Values of density and volume per atom for crystals that contain bromine

The 12 crystals that contain bromine below are listed with their density and volume per atom, computed by r2SCAN+D3(BJ)-ATM in the unnamed plane-wave code.

<table>
<tr><th>crystal</th><th>density (g/cm³)</th><th>volume per atom (Å³)</th></tr>
<tr><td>Au2IBr (I4_1md)</td><td>7.905</td><td>31.5</td></tr>
<tr><td>Cs2PtBr6 (Fm-3m)</td><td>5.132</td><td>33.8</td></tr>
<tr><td>LaBr2Cl (Pm)</td><td>4.699</td><td>29.5</td></tr>
<tr><td>NbBr4 (C2/m)</td><td>4.672</td><td>29.3</td></tr>
<tr><td>As2SeSBr2 (P2_1/m)</td><td>4.619</td><td>25.2</td></tr>
<tr><td>CsNaPdI2Br4 (I-4m2)</td><td>4.551</td><td>33.9</td></tr>
<tr><td>Nb2Br7Cl (Cm)</td><td>4.487</td><td>28.9</td></tr>
<tr><td>As2SeSBrCl (Pm)</td><td>4.280</td><td>24.3</td></tr>
<tr><td>Nb2Br5Cl3 (Cm)</td><td>4.138</td><td>27.8</td></tr>
<tr><td>Nb2Br3Cl5 (P1)</td><td>3.767</td><td>26.6</td></tr>
<tr><td>TiBr2F2 (Cmmm)</td><td>3.353</td><td>24.3</td></tr>
<tr><td>RuC3Br2O3 (C2/m)</td><td>3.266</td><td>19.5</td></tr>
</table>

Crystals with a larger volume per atom tend to have a higher density. A deviation: CsNaPdI2Br4 has volume per atom 33.9 Å³ and density 4.551 g/cm³, while LaBr2Cl has volume per atom 29.5 Å³ and density 4.699 g/cm³. Although the volume per atom of CsNaPdI2Br4 is larger, its density is lower. Density equals the mean atomic mass divided by the volume per atom. With the mass in u and the volume in Å³, multiplication by 1.6605 gives the density in g/cm³.